We run PBE calculations in GPAW 26.7.0 on 10 crystals that contain nitrogen and collect their Fermi velocity, mean nearest-neighbour distance and density in the table below.

| crystal | structure | mean Fermi velocity (×10⁵ m/s) | mean nearest-neighbour distance (Å) | density (g/cm³) |
|---|---|---|---|---|
| TiNbCN | R3m | 6.159 | 2.1649 | 6.6 |
| CrN | WC type | 3.287 | 2.0200 | 6.8 |
| NbMoCN | P3m1 | 3.560 | 2.1951 | 8.4 |
| TiN | WC type | 2.765 | 2.1540 | 5.2 |
| WMoN2 | P-3m1 | 7.190 | 2.1808 | 12.6 |
| Sn2NCl | R-3m | 5.257 | 2.6570 | 5.7 |
| RuWN2 | P3m1 | 3.532 | 2.0148 | 11.3 |
| Cu2IN | P-4m2 | 3.000 | 2.1511 | 5.5 |
| ZrN | rock salt | 10.042 | 2.2921 | 7.3 |
| TaMoN | R3m | 3.843 | 2.1558 | 12.6 |

Of all these crystals, RuWN2 shows the smallest mean nearest-neighbour distance at 2.0148 Å, while Sn2NCl reaches 2.6570 Å, the largest mean nearest-neighbour distance here. If we compare any two crystals, the one with the higher Fermi velocity most often has the larger mean nearest-neighbour distance as well. Not every pair follows it. RuWN2 has a Fermi velocity of 3.532 ×10⁵ m/s and TiN one of 2.765 ×10⁵ m/s, but the mean nearest-neighbour distance of RuWN2 is 2.0148 Å, which is smaller than the 2.1540 Å of TiN.

With PBE, volumes tend to come out a little too large, which makes the densities a little too low.